Point defects in crystals that contain niobium compared by density of states near the Fermi level and change in volume per atom

The table below lists the density of states near the Fermi level and change in volume per atom of 10 point defects in crystals that contain niobium. I calculate all values with PBE+D3(BJ) in VASP.

<table>
<tr><th>crystal</th><th>crystal structure</th><th>defect</th><th>DOS within 0.4 eV of the Fermi level (states/eV per atom)</th><th>change in volume (%)</th></tr>
<tr><td>TaNbTe2Se2</td><td>P-6m2</td><td>11.1% In</td><td>0.647</td><td>0.96</td></tr>
<tr><td>NbMoSe2S2</td><td>P-6m2</td><td>25% Cl</td><td>0.607</td><td>-1.15</td></tr>
<tr><td>ScNbSe2S2</td><td>P3m1</td><td>12.5% Cl</td><td>0.606</td><td>1.01</td></tr>
<tr><td>Nb3VTe4Se4</td><td>P3m1</td><td>25% I</td><td>0.567</td><td>1.03</td></tr>
<tr><td>TaNbS4</td><td>P6_3/mmc</td><td>12.5% As</td><td>0.545</td><td>1.58</td></tr>
<tr><td>NbWSeS3</td><td>Pmm2</td><td>8.33% P</td><td>0.460</td><td>-0.46</td></tr>
<tr><td>NbSnSeS3</td><td>P3m1</td><td>Ta-doped, cell of 24 atoms</td><td>0.366</td><td>0.26</td></tr>
<tr><td>Nb2Mo2Se7S</td><td>P3m1</td><td>25% Sb</td><td>0.354</td><td>2.12</td></tr>
<tr><td>TiNbSn2S8</td><td>P3m1</td><td>12.5% As</td><td>0.341</td><td>-0.74</td></tr>
<tr><td>Nb2CS2</td><td>R-3m</td><td>12.5% Ta</td><td>0.285</td><td>0.16</td></tr>
</table>

Of all the crystals here, Nb2Mo2Se7S with 25% Sb comes out with the largest change in volume per atom (2.12 %), while NbMoSe2S2 with 25% Cl has the smallest (-1.15 %). In this table, the density of states near the Fermi level does not follow the change in volume per atom in any clear way.